The following table reports the volume per atom, elastic constant C44 and elastic constant C11 of 8 crystals of two elements. All values were computed at the PET-OMat-S level with UPET 0.3.1.

```
crystal,structure,volume per atom (Å³),C44 (GPa),C11 (GPa)
Ru3Ge,Cu3Au type,14.2,32.47,251.95
TaSi2,P6_422,14.7,120.50,337.18
Ru3W2,R-3m,14.8,98.55,429.31
MgAl4,R-3m,17.6,31.02,92.84
ScAl2,cubic Laves,18.2,70.21,186.91
Cd3Mo,Cu3Au type,19.1,79.85,157.15
CaSi2,P4_332,21.6,29.65,72.79
HgP2,P4_32_12,23.8,30.98,79.38
```

The data suggest that the elastic constant C11 is generally higher in crystals whose elastic constant C44 is higher. One departure from the trend involves Cd3Mo and Ru3Ge: Cd3Mo has the higher elastic constant C44 of the two (79.85 GPa versus 32.47 GPa) but the lower elastic constant C11 (157.15 GPa versus 251.95 GPa). The highest elastic constant C11 in the table is that of Ru3W2, at 429.31 GPa, whereas CaSi2, at 72.79 GPa, has the lowest.